# Crystals that contain magnesium: minimum direct gap and density

This page gathers minimum direct gap and density for 12 crystals that contain magnesium. None of these numbers are measured. They come from r2SCAN calculations run in VASP 6.6.1. The mean atomic mass column is not computed by the method. It is fixed by the formula of each crystal.

\begin{tabular}{lrrrr}
\hline
crystal & structure & mean atomic mass (u) & minimum direct gap (eV) & density (g/cm³) \\
\hline
MgCd2Hg3Te6 & P3m1 & 135 & 0.245 & 6.365 \\
MgAl2SnO6 & R32 & 29 & 2.291 & 5.117 \\
MgZrInIr & F-43m & 106 & 1.529 & 9.774 \\
MgZnCd2S4 & R3m & 55 & 2.075 & 3.957 \\
Mg3Zn2Cd3S8 & Pm & 50 & 2.427 & 3.628 \\
BaMgCl2F2 & Cm & 45 & 5.711 & 3.538 \\
MgIr2O4 & spinel & 68 & 1.558 & 9.594 \\
MgGeO3 & R-3c & 29 & 3.249 & 4.445 \\
Mg2ZrTiO6 & P4/mmm & 28 & 1.654 & 3.787 \\
KLaMgWO6 & F-43m & 48 & 3.090 & 6.495 \\
MgSnO2 & P2\_1/m & 44 & 2.713 & 4.528 \\
BaMgGe & half-Heusler & 78 & 0.812 & 3.917 \\
\hline
\end{tabular}

If you compare pairs of crystals, the one with the higher mean atomic mass mostly has the smaller minimum direct gap. Compare KLaMgWO6 with Mg2ZrTiO6: KLaMgWO6 has a higher mean atomic mass (48 u versus 28 u), and still its minimum direct gap of 3.090 eV is larger than the 1.654 eV of Mg2ZrTiO6. Among these crystals, BaMgCl2F2 has the largest minimum direct gap (5.711 eV) and MgCd2Hg3Te6 the smallest (0.245 eV).